This section reports distance to the site's neighbours and change in volume per atom of 14 point defects in crystals that contain ruthenium, computed with CHGNet 0.3.0 in the chgnet package.

```
crystal,crystal structure,defect,mean distance to neighbours (Å),change in volume (%)
IrRu,WC type,12.5% Fe,2.68,-1.124
Ba2Sr2RuMoO8,Amm2,"Y-doped, cell of 42 atoms",2.62,-0.584
RuWO4,Cmmm,"25% N, −2% biaxial strain in the (010) plane",1.92,-0.305
BaRu2As2,I4/mmm,10% Zn,2.59,-0.252
CaRuO3,Pnma,"N-doped, cell of 40 atoms",1.85,-0.005
SrRuP2O8,C2/m,"Si-doped, cell of 36 atoms",1.64,0.393
Co5Ir5Ru2,P3m1,25% Pt,2.68,0.628
PtRu3,P-6m2,"4.17% Ag, −1% biaxial strain in the (0001) plane",2.75,0.705
TaRuWMo,F-43m,"Au-doped, cell of 32 atoms",2.83,0.814
NbRuB,P-62m,11.1% S,2.59,1.512
AlRu,CsCl type,6.25% Sb,2.64,1.600
BaRuO3,P6_3/mmc,"Sb-doped, cell of 30 atoms",2.02,1.694
RuO2,rutile,25% N,1.92,2.084
GaRu,P4/mmm,"12.5% In, −1.5% biaxial strain in the (001) plane",2.73,2.873
```

The distance to the site's neighbours and the change in volume per atom show no consistent trend with respect to each other here. At the upper end of the distance to the site's neighbours range is Au-doped TaRuWMo with 2.83 Å. At the lower end is Si-doped SrRuP2O8 with 1.64 Å. A similar distance to the site's neighbours does not imply a similar change in volume per atom: IrRu with 12.5% Fe and AlRu with 6.25% Sb have distances to the site's neighbours of 2.68 Å and 2.64 Å, but changes in volume per atom of -1.124 % and 1.600 %. Averaged over the 6 crystals that contain oxygen, the distance to the site's neighbours is 2.00 Å, against 2.69 Å for the remaining crystals.